The substitution energy, maximum atomic spin moment, gap between filled and empty levels and change in volume per atom shown here for 10 point defects in crystals that contain titanium come from r2SCAN calculations run in the unnamed plane-wave code.

| crystal | crystal structure | defect | substitution energy (eV) | max. spin moment of an atom (μB) | gap between filled and empty levels (eV) | change in volume (%) |
|---|---|---|---|---|---|---|
| SrTiO3 | I4/mcm | Si-doped, cell of 40 atoms | 10.88 | 0.64 | 0.714 | 5.6 |
| TiO2 | I4_1/amd | Cu-doped, cell of 54 atoms | 10.48 | 0.51 | 0.440 | -0.3 |
| Zr2HfTiO8 | C222 | Sb-doped, cell of 36 atoms | 7.91 | 0.18 | 0.288 | 0.0 |
| MgTi2O5 | Cmcm | Ag-doped, cell of 48 atoms | 7.09 | 0.48 | 0.853 | 1.6 |
| NaTi2BiO6 | R3 | In-doped, cell of 40 atoms | 6.67 | 0.17 | 0.368 | 2.4 |
| BaSr2Ti3O9 | P-3m1 | Sb-doped, cell of 45 atoms | 6.24 | 0.11 | 0.000 | 1.2 |
| ZrTiO4 | C2/m | Nb-doped, cell of 36 atoms | 2.02 | 0.24 | 0.032 | 1.3 |
| La2Ti2O7 | Cmc2_1 | Nb-doped, cell of 44 atoms | 1.94 | 0.18 | 0.000 | 0.8 |
| Ti2MnNiO6 | R3 | Cu-doped, cell of 40 atoms | 1.30 | 3.97 | 0.000 | -0.1 |
| PbTiO3 | P4mm | Sc-doped, cell of 40 atoms | -3.79 | 0.16 | 0.000 | -0.4 |

Crystals with a higher substitution energy mostly have a larger gap between filled and empty levels as well. Not every pair follows this. For Cu-doped TiO2, the substitution energy is higher than for Ag-doped MgTi2O5 (10.48 eV against 7.09 eV), but the gap between filled and empty levels is smaller (0.440 eV against 0.853 eV).

Defect energies refer to neutral defects and to atoms exchanged with the pure elements.